## Computed values of densities of states near the Fermi level: crystals that contain tin

The table lists densities of states near the Fermi level for 9 crystals that contain tin, calculated with r2SCAN+rVV10 in VASP. The crystal structures were relaxed beforehand with PBE+D3(BJ). Unlike the other quantities, the mean atomic mass requires no calculation beyond the formula.

```
crystal             mean atomic mass (u)  DOS within 0.2 eV of the Fermi level (states/eV per atom)
ZrSnSe2S2 (Pm)                        72                                                       0.10
ZrSnSe4 (C2/m)                        88                                                       0.18
TiSnSe4 (P2/m)                        80                                                       0.24
CuSn3O4 (P4mm)                        60                                                       0.10
SnSeS (P6_3mc)                        77                                                       0.34
TiSnS4 (C2/m)                         49                                                       0.11
HfSnP2Br2 (Pm)                        86                                                       0.26
TiSn2Te3Se3 (P3m1)                   101                                                       0.35
SnTe2 (P6_3mc)                       125                                                       0.43
```

Crystals with a higher density of states near the Fermi level tend to have a higher mean atomic mass. The tendency does not hold in every case. Compare SnSeS and ZrSnSe4: the former has the higher density of states near the Fermi level (0.34 states/eV per atom against 0.18 states/eV per atom), but its mean atomic mass is lower (77 u against 88 u). Not all of the crystals listed are necessarily obtainable, and calculations of this kind cannot decide this. Some exist only on paper.